For 10 point defects in crystals that contain iron, the density of states near the Fermi level and maximum atomic spin moment were calculated with LDA using GPAW 26.7.0, and the results are collected in the table below. Before these calculations, all structures had been relaxed with PBEsol.

| crystal | crystal structure | defect | DOS within 0.4 eV of the Fermi level (states/eV per atom) | max. spin moment of an atom (μB) |
|---|---|---|---|---|
| Fe5Co3 | Im-3m | Fe vacancy (next to 8 Fe), cell of 31 atoms | 0.9 | 2.608 |
| FeNi5Pt2 | P4/mmm | 20% Pd | 1.3 | 2.779 |
| FeCo | CsCl type | Rh-doped, cell of 32 atoms | 1.0 | 2.592 |
| Li2Fe2AsP | P4mm | Li-on-P antisite, cell of 24 atoms | 0.6 | 1.588 |
| GaFe3 | Cu3Au type | 25% Zn | 0.8 | 2.163 |
| FeCo2B | Pnma | 25% Mn | 1.0 | 2.326 |
| Fe3Sn | Fm-3m | In-doped, cell of 32 atoms | 0.9 | 2.481 |
| Li2MnFeO4 | Pmm2 | 25% Mg | 0.4 | 3.629 |
| FeGe | P6/mmm | 16.7% Si | 0.9 | 1.239 |
| Fe9Co7 | Pm-3m | Pt-doped, cell of 32 atoms | 0.9 | 2.579 |

The density of states near the Fermi level does not appear to follow the maximum atomic spin moment in any consistent way here. Of the crystals listed, Li2MnFeO4 with 25% Mg has the largest maximum atomic spin moment (3.629 μB) and FeGe with 16.7% Si the smallest (1.239 μB).